# Crystals of space group Pmm2, densities of states near the Fermi level

Calculated values of the densities of states near the Fermi level follow for 10 crystals of space group Pmm2. The method is AM05, and the program is SIESTA 5.4.2. The mean atomic mass comes from the formula alone, not from the calculations.

```
crystal     mean atomic mass (u)  DOS within 0.2 eV of the Fermi level (states/eV per atom)
NiRuWMo                      110                                                       0.94
V2Sb2P3Cl3                    54                                                       0.69
Zr2TiVSi4                     49                                                       0.52
Ag3Pd3Sn2                    110                                                       0.38
TiCu6Mo                       66                                                       0.38
TiCu6W                        77                                                       0.37
In2Cu3Ag3                     93                                                       0.32
Al2Cu3Ag3                     71                                                       0.31
Cu6SiSn                       66                                                       0.24
TaNb3As2P2                    84                                                       0.17
```

Sorting by the mean atomic mass does not give any clear pattern in the density of states near the Fermi level. The highest density of states near the Fermi level belongs to NiRuWMo (0.94 states/eV per atom), the lowest density of states near the Fermi level to TaNb3As2P2 (0.17 states/eV per atom). Of the crystals in the table, 5 contain copper. Their mean density of states near the Fermi level is 0.32 states/eV per atom, against 0.54 states/eV per atom for the remaining ones.